**Crystals of space group I4/mcm that contain sulfur and their calculated band gap on the k-point mesh, formation energy and lattice parameter c**

For 6 crystals of space group I4/mcm that contain sulfur, the band gap on the k-point mesh, formation energy and lattice parameter c were computed at the PBE level with VASP. The results are collected in the table. A gap below 0.1 eV counts as zero. Mean atomic masses are obtained from the formulas alone and were not calculated.

| crystal | gap on the k-point mesh (eV) | mean atomic mass (u) | formation energy (eV/atom) | c (Å) |
|---|---|---|---|---|
| SrDy2MnS5 | 1.02 | 69.8 | −1.980 | 13.430 |
| BaPr2MnS5 | 0.91 | 70.5 | −2.050 | 13.686 |
| BaPr2FeS5 | 0.00 | 70.6 | −1.975 | 13.502 |
| BaNd2MnS5 | 0.91 | 71.2 | −2.050 | 13.663 |
| BaDy2NiS5 | 0.24 | 75.7 | −1.934 | 13.479 |
| BaHo2FeS5 | 0.00 | 75.9 | −1.948 | 13.379 |

A close match in the mean atomic mass is found between BaPr2MnS5 and BaPr2FeS5 (70.5 u and 70.6 u). Their band gaps on the k-point mesh, 0.91 eV and 0.00 eV, are clearly apart. The band gap on the k-point mesh is mostly smaller where the mean atomic mass is higher. This tendency is not followed by BaDy2NiS5 and BaPr2FeS5. Although BaDy2NiS5 has the higher mean atomic mass (75.7 u against 70.6 u), its band gap on the k-point mesh is larger (0.24 eV against 0.00 eV). A mean band gap on the k-point mesh of 0.95 eV is found for the 3 crystals that contain manganese, compared with 0.08 eV for the remainder.

Calculations of this kind do not show whether all of these crystals can be made. Some of them exist only on paper.